**Results: density, elastic constant C44 and elastic constant C13 for crystals of space group R3**

The table below lists the density, elastic constant C44 and elastic constant C13 of 12 crystals of space group R3, which I calculated with rigid-ion Morse in LAMMPS 22 Jul 2025.

| crystal | density (g/cm³) | C44 (GPa) | C13 (GPa) |
|---|---|---|---|
| Zn4SiGeSn2O12 | 6.5 | 96.3 | 134.81 |
| MnZnSn2O6 | 6.5 | 44.2 | 75.38 |
| MgZnSn2O6 | 6.2 | 47.2 | 81.43 |
| TiNi2SnO6 | 5.8 | 58.9 | 88.20 |
| Mg2Zn2Ge3SnO12 | 5.8 | 52.9 | 86.52 |
| TiCo2SnO6 | 5.7 | 44.8 | 73.88 |
| ZrMn2SnO6 | 5.7 | 106.5 | 123.74 |
| BaTiFe2O6 | 5.5 | 50.7 | 85.12 |
| CaZn5O6 | 5.2 | 41.4 | 102.89 |
| Mg3ZnSi2Sn2O12 | 5.0 | 46.0 | 70.75 |
| MgZnSi2O6 | 4.4 | 63.7 | 82.18 |
| Mg4Ti2SiGeO12 | 4.0 | 58.6 | 83.99 |

Mg2Zn2Ge3SnO12 and ZrMn2SnO6 have nearly the same density (5.8 g/cm³ and 5.7 g/cm³) but clearly different elastic constants C13: 86.52 GPa and 123.74 GPa. I see no clear relation between density and elastic constant C13 in this table.